# Computed mean nearest-neighbour distance, Young's modulus and density across crystals that contain titanium

Calculations with PET-OMat-S, carried out in UPET 0.3.1, give the mean nearest-neighbour distance, Young's modulus and density of the 14 crystals that contain titanium listed below.

| crystal | mean nearest-neighbour distance (Å) | Young's modulus (GPa) | density (g/cm³) |
|---|---|---|---|
| Ti3CrMo2N6 (P-6) | 2.01 | 323.82 | 6.33 |
| TiPd3 (Cu3Au type) | 2.77 | 219.61 | 10.10 |
| Hf2Ti3C2N3 (R3m) | 2.19 | 410.55 | 8.73 |
| TiV2Fe3 (P-3m1) | 2.48 | 159.40 | 7.19 |
| TiMoHN (R3m) | 2.10 | 306.27 | 7.06 |
| TiAlCoRh (P4mm) | 2.57 | 180.17 | 7.30 |
| TiAs (NiAs type) | 2.61 | 138.80 | 5.74 |
| Ti3MoSi3Ge (Pm) | 2.50 | 170.66 | 5.46 |
| HfTi2AlN (Cmcm) | 2.26 | 233.18 | 7.01 |
| TiTaO4 (P-42_1m) | 2.00 | 236.15 | 7.05 |
| ZrHf2TiC2N2 (P3m1) | 2.25 | 327.29 | 9.69 |
| Ti3Nb2VN6 (Amm2) | 2.13 | 355.95 | 6.49 |
| Ti2AlGa (Cmmm) | 2.81 | 157.53 | 5.00 |
| TiCo4Ni3Si4 (Pm) | 2.33 | 170.18 | 6.99 |

At one end of the range lies Hf2Ti3C2N3, with a Young's modulus of 410.55 GPa. At the other lies TiAs, with 138.80 GPa. Where the mean nearest-neighbour distance is larger, the Young's modulus is mostly lower. For TiPd3 and TiV2Fe3 the tendency does not hold. With 2.77 Å, the mean nearest-neighbour distance of TiPd3 is larger than the 2.48 Å of TiV2Fe3, yet its Young's modulus, 219.61 GPa, is higher than 159.40 GPa. The 6 crystals that contain nitrogen have a mean Young's modulus of 326.18 GPa, the others one of 179.06 GPa. Whether all of these crystals can actually be made is not shown by calculations of this kind, and some of them exist only on paper.